Data on distance to the site's neighbours, substitution energy and change in volume per atom for chromium-doped crystals

We report the calculated distance to the site's neighbours, substitution energy and change in volume per atom of 11 chromium-doped crystals. All values come from SevenNet-0 runs in SevenNet.

```
crystal,crystal structure,defect,mean distance to neighbours (Å),substitution energy (eV),change in volume (%)
WSiC2,P6_3mc,"Cr-doped, cell of 32 atoms",1.9982,-0.5,-1.791
Cu2ZnSnS4,I-4,"Cr-doped, cell of 32 atoms",2.2694,-0.2,-2.098
ZnS,wurtzite,"Cr-doped, cell of 36 atoms",2.3705,1.1,0.374
LaFeSi,P4/nmm,"Cr-doped, cell of 24 atoms",2.3920,0.7,0.270
SnSeS,Imma,"Cr-doped, cell of 24 atoms",2.4651,-0.7,-2.404
BaAl9Fe2,P6/mmm,"Cr-doped, cell of 24 atoms",2.5090,1.3,1.455
V6FeNi,Pm-3,"Cr-doped, cell of 32 atoms",2.6230,0.2,0.385
InMo3Se3,P6_3/m,"Cr-doped, cell of 28 atoms",2.6427,0.5,-0.635
ReW6,C2/m,"Cr-doped, cell of 28 atoms",2.6715,0.1,-0.639
Ta,bcc,"Cr-doped, cell of 32 atoms",2.7621,0.3,-1.016
Nb3Sn,Pm-3n,"Cr-doped, cell of 32 atoms",3.0697,0.6,-0.666
```

A larger change in volume per atom mostly goes with a higher substitution energy. Cr-doped V6FeNi departs from this trend: its change in volume per atom of 0.385 % exceeds the −0.666 % of Cr-doped Nb3Sn, yet its substitution energy of 0.2 eV is lower than the 0.6 eV of Cr-doped Nb3Sn. The defects considered carry no charge. Their energies are given for atoms exchanged with the pure elements.